# Crystals of space group I-43m that contain oxygen: calculated mean nearest-neighbour distance, band gap and formation energy

Here are the mean nearest-neighbour distance, band gap and formation energy I got for 6 crystals of space group I-43m that contain oxygen. All values were calculated in VASP 6.6.1 with PBEsol.

```
crystal  mean nearest-neighbour distance (Å)  band gap (eV)  formation energy (eV/atom)
Li3SbO3                                 1.91           2.85                      −1.829
Na3SbO3                                 2.15           3.03                      −1.600
K3SbO3                                  2.27           3.02                      −1.565
K3SbO4                                  2.22           2.68                      −1.560
TaTl3O4                                 2.21           2.45                      −1.536
Na3SbO4                                 2.12           2.10                      −1.518
```

Across these crystals, knowing the formation energy told little about the mean nearest-neighbour distance.